The following table gives calculated values of surface energy and mean nearest-neighbour distance for 16 films that contain antimony. The calculations were carried out in UPET 0.3.1 at the PET-OMat-S level.

| crystal | crystal structure | film | surface energy (J/m²) | mean nearest-neighbour distance (Å) |
|---|---|---|---|---|
| Ca2SbBr(11-20) | P-6m2 | 10.6 Å | 0.121 | 3.06 |
| In2SbAs(11-20) | P3m1 | 4.5 Å | 0.294 | 2.68 |
| Ga2BiSb(11-20) | R3m | 4.5 Å | 0.311 | 2.69 |
| ZnSiSb2(11-20) | R3m | 6.4 Å | 0.337 | 2.59 |
| HfZnSb2(11-20) | R3m | 6.8 Å | 0.354 | 2.72 |
| Al3Ga3Bi2SbAs3(010) | Cm | 12.8 Å | 0.360 | 2.55 |
| GaInSbAs(11-20) | P3m1 | 6.5 Å | 0.403 | 2.57 |
| Ga3Sb2P(010) | Imm2 | 12.5 Å | 0.435 | 2.49 |
| Ga2SbAs(11-20) | R3m | 8.5 Å | 0.437 | 2.53 |
| AlGaSbAs(11-20) | P3m1 | 8.4 Å | 0.449 | 2.51 |
| AlSb(10-10) | wurtzite | 15.2 Å | 0.480 | 2.67 |
| Al4GaSb5(100) | Imm2 | 8.7 Å | 0.524 | 2.68 |
| FeSb2(010) | Pnnm | 9.8 Å | 0.872 | 2.56 |
| ScNiSb(110) | half-Heusler | 6.4 Å | 1.339 | 2.56 |
| HfFe2MoSb2(11-20) | R3m | 6.3 Å | 1.627 | 2.47 |
| NbFeSb(110) | half-Heusler | 8.3 Å | 1.710 | 2.47 |

Of all the crystals listed, NbFeSb(110) shows the highest surface energy (1.710 J/m²) and Ca2SbBr(11-20) the lowest (0.121 J/m²). Crystals with a higher surface energy tend to have a smaller mean nearest-neighbour distance, although the trend is not strict. One pair that departs from this trend is Al4GaSb5(100) and Al3Ga3Bi2SbAs3(010). Although the surface energy of Al4GaSb5(100) is higher (0.524 J/m² compared with 0.360 J/m²), its mean nearest-neighbour distance of 2.68 Å is larger than the 2.55 Å found for Al3Ga3Bi2SbAs3(010). If only the 3 crystals that contain iron are considered, the average surface energy is 1.403 J/m², whereas the other crystals give an average of 0.450 J/m².